### Outward shift of the neighbours, density of states near the Fermi level and maximum shift of a host atom in a set of point defects in crystals that contain aluminium

This table holds calculated outward shift of the neighbours, density of states near the Fermi level and maximum shift of a host atom for 14 point defects in crystals that contain aluminium. The method was PBE, run in Quantum ESPRESSO 7.5.

```json
[
  {"crystal": "BaAlCdSi2", "crystal structure": "P3m1", "defect": "Al vacancy, cell of 29 atoms", "mean outward shift of neighbours (Å)": -0.785, "DOS within 0.4 eV of the Fermi level (states/eV per atom)": 0.364, "max. shift of a host atom (Å)": 2.77},
  {"crystal": "Al2AgPd", "crystal structure": "Heusler", "defect": "Ag vacancy, cell of 31 atoms", "mean outward shift of neighbours (Å)": -0.157, "DOS within 0.4 eV of the Fermi level (states/eV per atom)": 0.225, "max. shift of a host atom (Å)": 0.16},
  {"crystal": "LiAl2Ir", "crystal structure": "Heusler", "defect": "Li vacancy, cell of 31 atoms", "mean outward shift of neighbours (Å)": -0.099, "DOS within 0.4 eV of the Fermi level (states/eV per atom)": 0.391, "max. shift of a host atom (Å)": 0.10},
  {"crystal": "CaAl2Si2", "crystal structure": "P-3m1", "defect": "Si vacancy, +1% biaxial strain in the (0001) plane, cell of 29 atoms", "mean outward shift of neighbours (Å)": -0.069, "DOS within 0.4 eV of the Fermi level (states/eV per atom)": 0.218, "max. shift of a host atom (Å)": 0.16},
  {"crystal": "Al4CuRh", "crystal structure": "I422", "defect": "Rh vacancy, cell of 23 atoms", "mean outward shift of neighbours (Å)": -0.051, "DOS within 0.4 eV of the Fermi level (states/eV per atom)": 0.416, "max. shift of a host atom (Å)": 0.14},
  {"crystal": "Al2CuIr", "crystal structure": "Pmmm", "defect": "Cu vacancy, −3% biaxial strain in the (100) plane, cell of 31 atoms", "mean outward shift of neighbours (Å)": -0.034, "DOS within 0.4 eV of the Fermi level (states/eV per atom)": 0.339, "max. shift of a host atom (Å)": 0.07},
  {"crystal": "Nb6AlSb", "crystal structure": "Pm-3", "defect": "Nb-on-Sb antisite, cell of 32 atoms", "mean outward shift of neighbours (Å)": -0.023, "DOS within 0.4 eV of the Fermi level (states/eV per atom)": 1.045, "max. shift of a host atom (Å)": 0.03},
  {"crystal": "CaAl2", "crystal structure": "cubic Laves", "defect": "Ca vacancy, cell of 23 atoms", "mean outward shift of neighbours (Å)": -0.018, "DOS within 0.4 eV of the Fermi level (states/eV per atom)": 0.539, "max. shift of a host atom (Å)": 0.21},
  {"crystal": "SrAl4", "crystal structure": "I4/mmm", "defect": "Sr vacancy, cell of 24 atoms", "mean outward shift of neighbours (Å)": -0.017, "DOS within 0.4 eV of the Fermi level (states/eV per atom)": 0.285, "max. shift of a host atom (Å)": 0.06},
  {"crystal": "Ti2AlN", "crystal structure": "P6_3/mmc", "defect": "Al vacancy, cell of 31 atoms", "mean outward shift of neighbours (Å)": -0.008, "DOS within 0.4 eV of the Fermi level (states/eV per atom)": 0.563, "max. shift of a host atom (Å)": 0.05},
  {"crystal": "TiNbAlC", "crystal structure": "P-3m1", "defect": "C-on-Al antisite, cell of 32 atoms", "mean outward shift of neighbours (Å)": -0.005, "DOS within 0.4 eV of the Fermi level (states/eV per atom)": 0.433, "max. shift of a host atom (Å)": 0.12},
  {"crystal": "Ti4AlGeC2", "crystal structure": "P-6m2", "defect": "Al vacancy, −1.2% biaxial strain in the (0001) plane, cell of 31 atoms", "mean outward shift of neighbours (Å)": 0.001, "DOS within 0.4 eV of the Fermi level (states/eV per atom)": 0.520, "max. shift of a host atom (Å)": 0.02},
  {"crystal": "AlRu", "crystal structure": "CsCl type", "defect": "Ru vacancy, cell of 31 atoms", "mean outward shift of neighbours (Å)": 0.006, "DOS within 0.4 eV of the Fermi level (states/eV per atom)": 0.741, "max. shift of a host atom (Å)": 0.01},
  {"crystal": "V3Al", "crystal structure": "Pm-3n", "defect": "V vacancy, cell of 31 atoms", "mean outward shift of neighbours (Å)": 0.039, "DOS within 0.4 eV of the Fermi level (states/eV per atom)": 1.328, "max. shift of a host atom (Å)": 0.14}
]
```

The outward shift of the neighbours ranges from −0.785 Å for the Al vacancy in BaAlCdSi2 to 0.039 Å for the V vacancy in V3Al. Here outward shift of the neighbours and density of states near the Fermi level mostly rise together. A larger outward shift of the neighbours usually comes with a higher density of states near the Fermi level.

The Sr vacancy in SrAl4 and the Rh vacancy in Al4CuRh break the pattern. With −0.017 Å against −0.051 Å, the Sr vacancy in SrAl4 has the larger outward shift of the neighbours. Its density of states near the Fermi level of 0.285 states/eV per atom is lower than the 0.416 states/eV per atom of the Rh vacancy in Al4CuRh. Likewise, compare the C-on-Al antisite in TiNbAlC with the Nb-on-Sb antisite in Nb6AlSb. With −0.005 Å, the C-on-Al antisite in TiNbAlC has the larger outward shift of the neighbours, while the Nb-on-Sb antisite in Nb6AlSb has −0.023 Å. Still, the density of states near the Fermi level of the C-on-Al antisite in TiNbAlC is lower: 0.433 states/eV per atom, whereas the Nb-on-Sb antisite in Nb6AlSb has 1.045 states/eV per atom.